## Crystals that contain vanadium: volume per atom, density and density of states near the Fermi level

For this report, the volume per atom, density and density of states near the Fermi level of 12 crystals that contain vanadium were calculated with rev-vdW-DF2 using CP2K 2026.2, and the results are collected in the following table.

```
crystal   structure  volume per atom (Å³)  density (g/cm³)  DOS within 0.2 eV of the Fermi level (states/eV per atom)
Ba2VBiN4       P4mm                 18.37             6.67                                                        0.2
TiTaVB3        Imm2                 11.08             7.79                                                        0.3
VW2Si6         Immm                 13.43             8.07                                                        0.3
Hf2V2WC5       R-3m                 10.53            11.08                                                        0.3
Ti2V2WC5       R-3m                  9.67             7.58                                                        0.4
TiTaVC3        Imm2                 10.03             8.71                                                        0.4
TaVC2          R-3m                 10.06            10.56                                                        0.4
TiVCN           R3m                  9.24             5.61                                                        0.4
Nb2V2WC5       R-3m                 10.21             8.65                                                        0.5
VPtSiGe          Pm                 15.43             9.33                                                        0.6
VAlB           Cmcm                 10.92             4.50                                                        0.6
ZrVW           Imma                 17.32            10.42                                                        1.1
```

At 11.08 g/cm³, the density of Hf2V2WC5 is the highest in the table, whereas VAlB has the lowest density, with 4.50 g/cm³. Knowing the density of states near the Fermi level of a crystal in this table does not give a clear indication of its density.